The maximum gap near the Fermi level, substitution energy and maximum atomic spin moment given here for 11 point defects in crystals that contain oxygen were calculated, with PBEsol as the method and VASP as the code.

| crystal | crystal structure | defect | max. gap near the Fermi level (eV) | substitution energy (eV) | max. spin moment of an atom (μB) |
|---|---|---|---|---|---|
| AlAsN2O | Cc | Hg-doped, cell of 30 atoms | 2.368 | 7.5 | 0.24 |
| LiAlO2 | P4_12_12 | Co-doped, cell of 32 atoms | 1.496 | 6.4 | 2.84 |
| MgCO3 | R-3c | H-doped, cell of 30 atoms | 4.074 | 5.8 | 0.33 |
| YZnGaO4 | R3m | Ag-doped, cell of 28 atoms | 1.035 | 3.4 | 0.39 |
| Zr3HfO8 | Amm2 | Nb-doped, cell of 24 atoms | 3.428 | 3.3 | 0.71 |
| Si2GeSnO8 | P1 | Al-doped, cell of 24 atoms | 3.002 | 2.7 | 0.22 |
| La2O3 | P-3m1 | Eu-doped, cell of 45 atoms | 3.004 | 1.4 | 6.02 |
| NaFeO2 | P4_12_12 | Mn-doped, cell of 32 atoms | 0.468 | -0.3 | 3.45 |
| Ba3TiFe2O9 | P-3m1 | Ga-doped, cell of 30 atoms | 0.284 | -0.5 | 3.94 |
| K2V2MnO7 | P-42_1m | Zr-doped, cell of 24 atoms | 0.358 | -0.7 | 4.09 |
| Ga2O3 | R-3c | Gd-doped, cell of 40 atoms | 2.390 | -2.7 | 6.77 |

At the top of the range in substitution energy sits Hg-doped AlAsN2O with 7.5 eV, and at the bottom Gd-doped Ga2O3 with -2.7 eV. In most cases, the crystal with the larger maximum atomic spin moment has the lower substitution energy. Against the tendency, the substitution energy of Co-doped LiAlO2 is higher than that of Al-doped Si2GeSnO8 (6.4 eV against 2.7 eV), even though Co-doped LiAlO2 has the larger maximum atomic spin moment (2.84 μB against 0.22 μB). Keep in mind that these are neutral defects, and that their energies assume atoms are exchanged with the pure elements.